# Table of formation energy and mean nearest-neighbour distance for crystals of space group P6_3/mmc that contain carbon

For 12 crystals of space group P6_3/mmc that contain carbon, the formation energy and mean nearest-neighbour distance were calculated with r2SCAN, using VASP 6.6.1, and the results are collected in the following table.

```
crystal	formation energy (eV/atom)	mean nearest-neighbour distance (Å)
V2AsC	-0.6531	2.19
AlC	0.3265	2.00
NaBC	-0.1685	1.96
Ti3TaC2	-0.7047	2.26
Ta2PC	-0.8435	2.31
Ta2AlC	-0.6115	2.35
Zr2InC	-0.8710	2.52
Ti2AlC	-0.8243	2.30
Ti3AlC2	-0.9254	2.23
TiAl3C3	-0.4372	2.03
Mo3C2	0.1103	2.10
ScAl3C3	-0.5552	2.06
```

The formation energy is highest for AlC, at 0.3265 eV/atom, and lowest for Ti3AlC2, at -0.9254 eV/atom. In general, a larger mean nearest-neighbour distance goes together with a lower formation energy. Ta2AlC and Ti3AlC2 form an exception: with mean nearest-neighbour distance values of 2.35 Å and 2.23 Å, the formation energy of Ta2AlC (-0.6115 eV/atom) is higher than that of Ti3AlC2 (-0.9254 eV/atom).